**Sheets that contain bromine compared by layer spacing and energy above the bulk**

The table lists the layer spacing and energy above the bulk of 11 sheets that contain bromine, calculated with r2SCAN+D3(BJ) in the unnamed code.

| crystal | form | layer spacing (Å) | energy above the bulk (J/m²) |
|---|---|---|---|
| Ti4BrN4Cl3 | 2 layers | 7.962 | 0.277 |
| TiPBr | 5 layers | 6.091 | 0.466 |
| YBr | 3 layers | 9.992 | 0.239 |
| CdBr2 | 3 layers | 6.324 | 0.202 |
| AuBr | 5 layers | 6.223 | 0.285 |
| Nb2SeS3Br4 | 2 layers | 6.497 | 0.269 |
| NbBr2O | 2 layers | 6.759 | 0.255 |
| BiBrO | 2 layers | 8.268 | 0.323 |
| CaHBr | 2 layers | 8.007 | 0.302 |
| Ca2CuBr2O2 | 3 layers | 8.554 | 0.334 |
| IrBr3 | 2 layers | 6.043 | 0.250 |

The layer spacing ranges from 6.043 Å for IrBr3 to 9.992 Å for YBr. The data give no clear link between the energy above the bulk and the layer spacing. With 6.091 Å and 6.043 Å, TiPBr and IrBr3 almost match in layer spacing, yet they reach an energy above the bulk of 0.466 J/m² and 0.250 J/m².